**The work function and surface energy of films with (0001) faces**

Using GPAW with local orbitals at the PBEsol level, we obtain the work function and surface energy for 7 films with (0001) faces. The table below summarizes them.

| crystal | crystal structure | film | work function (eV) | surface energy (J/m²) |
|---|---|---|---|---|
| Mn3Ge(0001) | P6_3/mmc | 4.1 Å | 4.8 | 2.03 |
| Rh3Si2(0001) | P-3m1 | 5.0 Å | 4.6 | 1.94 |
| NbGe2(0001) | P6_222 | 4.5 Å | 4.4 | 1.90 |
| Ti2O3(0001) | R-3c | 4.6 Å | 3.5 | 1.43 |
| Te(0001) | P3_221 | 15.9 Å | 4.5 | 0.59 |
| InCu3O2(0001) | R-3m | 9.7 Å | 4.4 | 0.33 |
| Na3Bi(0001) | P6_3/mmc | 19.3 Å | 2.8 | 0.28 |

Mn3Ge(0001) shows the largest work function in the table (4.8 eV), while Na3Bi(0001) shows the smallest (2.8 eV). A higher surface energy tends to go with a larger work function in this table. NbGe2(0001) and Te(0001) depart from the trend. With a surface energy of 1.90 J/m², NbGe2(0001) exceeds Te(0001) (0.59 J/m²), yet the work function of NbGe2(0001), 4.4 eV, is smaller than that of Te(0001), 4.5 eV.